Below are the elastic constant C33 and lattice parameter c of 10 crystals with the wurtzite structure. They were calculated, not measured. The method was MACE-MPA-0+D3(BJ), and the program was MACE.

| crystal | C33 (GPa) | c (Å) |
|---|---|---|
| BN | 1052 | 4.166 |
| GaN | 358 | 5.210 |
| BP | 369 | 5.280 |
| BAs | 386 | 5.607 |
| LiCl | 33 | 6.190 |
| ZnS | 142 | 6.236 |
| AlAs | 172 | 6.606 |
| MgSe | 75 | 6.803 |
| AgCl | 39 | 6.910 |
| AlSb | 101 | 7.085 |

No crystal in the table exceeds the elastic constant C33 of BN, which is 1052 GPa. None falls below that of LiCl, which is 33 GPa. In most pairs of crystals, the one with the larger lattice parameter c has the lower elastic constant C33. AlSb and LiCl go against this tendency. AlSb has the larger lattice parameter c, 7.085 Å against 6.190 Å. Yet its elastic constant C33 is higher, 101 GPa against 33 GPa. A further counterexample is BAs compared with GaN. The lattice parameter c of BAs is 5.607 Å. The lattice parameter c of GaN is 5.210 Å. Even so, the elastic constant C33 of BAs is higher: 386 GPa for BAs against 358 GPa for GaN.